This table gives calculated effective electron mass, effective hole mass and density for 10 crystals that contain zinc. The calculations used PBE and were run in VASP 6.6.1. Measured volumes are usually a bit smaller than those from PBE, so its densities run slightly low.

```
crystal         structure  electron mass (mₑ)  hole mass (mₑ)  density (g/cm³)
ZnCd3Se4             P3m1               0.061           0.176            5.277
Zn8Te3Se3S2            Pm               0.096           0.253            5.038
Zn4TeSeS2              P1               0.122           0.261            4.761
Zn3Cd3Te2Se2S2         Pm               0.080           0.264            5.141
ZnBeCd2Se4             Pm               0.107           0.275            5.139
Zn2Cd3S5              R3m               0.135           0.376            4.410
MgZn3HgS5             R3m               0.153           0.478            4.385
BaZnSeO                Pm               0.368           0.626            5.262
Mg4ZnS5              C2/m               0.362           0.638            3.047
Li2ZnSiGeO6            P2               0.483           3.008            3.036
```

There is a clear tendency here. Where the effective electron mass is larger, the effective hole mass is usually larger too. Compare Zn8Te3Se3S2 and Zn3Cd3Te2Se2S2. The effective electron mass is 0.096 mₑ for Zn8Te3Se3S2 and 0.080 mₑ for Zn3Cd3Te2Se2S2, so Zn8Te3Se3S2 has the larger effective electron mass. Still, its effective hole mass of 0.253 mₑ is smaller than the 0.264 mₑ of Zn3Cd3Te2Se2S2. Averaged over the 4 crystals that contain cadmium, the effective electron mass is 0.096 mₑ. For the others it is 0.264 mₑ.